The band gaps in this table rest on calculations with r2SCAN+rVV10 in the unnamed plane-wave code and cover 17 crystals that contain zinc. The crystal structures come from an earlier relaxation with a different method, PBEsol. The formula of each crystal fixes its mean atomic mass, so this column is not a calculated result.

| crystal | mean atomic mass (u) | band gap (eV) |
|---|---|---|
| ZnHg3Te2Se2 (Cm) | 135 | 0.00 |
| ZnCd2HgS4 (Cm) | 77 | 0.84 |
| ZnPbSe2 (R-3m) | 108 | 0.00 |
| Li4ZnIn2Co (R3m) | 48 | 0.00 |
| BaSrZn2S2O2 (Amm2) | 56 | 2.71 |
| MgZnSeS (R3m) | 50 | 2.19 |
| MnZn2S3 (I-4m2) | 47 | 2.65 |
| ZnHgSeS (R3m) | 94 | 0.23 |
| ZnPbS2 (R-3m) | 84 | 0.28 |
| ZnCdSeS (R3m) | 72 | 1.24 |
| Zn3CrAs2Cl2 (Cmm2) | 59 | 0.00 |
| MgZnO2 (Pmn2_1) | 30 | 2.21 |
| Mg6ZnO7 (R-3m) | 23 | 4.26 |
| Mg4ZnO5 (C2/m) | 24 | 4.27 |
| ZnHgPb2S4 (Cm) | 101 | 0.90 |
| Zn5Cd5Te8S2 (Cm) | 99 | 0.71 |
| ZnPbTe2 (R-3m) | 132 | 0.00 |

Averaged over the 4 crystals that contain oxygen, the band gap is 3.36 eV. The remaining crystals average 0.70 eV. As a rule, the mean atomic mass is lower where the band gap is larger, with some exceptions. Compared with Li4ZnIn2Co, ZnHgPb2S4 has a larger band gap (0.90 eV against 0.00 eV) and still a mean atomic mass that is higher (101 u against 48 u).